This entry collects 7 crystals of two elements. For each one I list the transverse speed of sound, volume per atom and longitudinal speed of sound, calculated in UPET at the PET-OMat-S level.

```
crystal	transverse speed of sound (km/s)	volume per atom (Å³)	longitudinal speed of sound (km/s)
Al2Ru (Cmcm)	3.751	14.0	6.72
VAg8 (I4/mmm)	1.544	17.7	3.48
Hf2C (CdI2 type)	1.994	16.6	4.12
Nb5S4 (I4/m)	3.510	17.5	6.21
SnS2 (Pa-3)	2.170	21.8	4.65
ZrAg (R-3m)	1.472	20.2	3.63
Si5Ge3 (Amm2)	3.967	21.5	6.51
```

I find no clear relation between the longitudinal speed of sound and the volume per atom in this table. I get the smallest volume per atom for Al2Ru (14.0 Å³) and the largest volume per atom for SnS2 (21.8 Å³).